Change in volume per atom, maximum gap near the Fermi level and distance to the site's neighbours calculated for point defects in crystals that contain platinum

This table reports the change in volume per atom, maximum gap near the Fermi level and distance to the site's neighbours of 7 point defects in crystals that contain platinum, calculated with r2SCAN using the unnamed code.

| crystal | crystal structure | defect | change in volume (%) | max. gap near the Fermi level (eV) | mean distance to neighbours (Å) |
|---|---|---|---|---|---|
| PtS | P4_2/mmc | Li-doped, cell of 32 atoms | 0.2 | 0.919 | 2.3806 |
| Hf2AlPt2Sb | I-42d | Y-doped, cell of 24 atoms | 1.7 | 1.062 | 3.0318 |
| K2PtC2 | P-3m1 | N-doped, cell of 30 atoms | 0.2 | 0.860 | 1.2094 |
| YPtSb | half-Heusler | Co-doped, cell of 48 atoms | −0.7 | 0.556 | 2.7595 |
| ScPtSb | half-Heusler | Zr-doped, cell of 48 atoms | 0.2 | 0.780 | 2.7242 |
| PtN2 | Pa-3 | Sb-doped, cell of 48 atoms | 1.7 | 1.314 | 2.1457 |
| K2PtCl4 | P4/mmm | Br-doped, cell of 28 atoms | 1.0 | 2.126 | 2.4402 |

At the upper end of the range of distance to the site's neighbours lies Y-doped Hf2AlPt2Sb with 3.0318 Å, and at the lower end N-doped K2PtC2 with 1.2094 Å. Comparing the distance to the site's neighbours with the maximum gap near the Fermi level across the table reveals no systematic trend.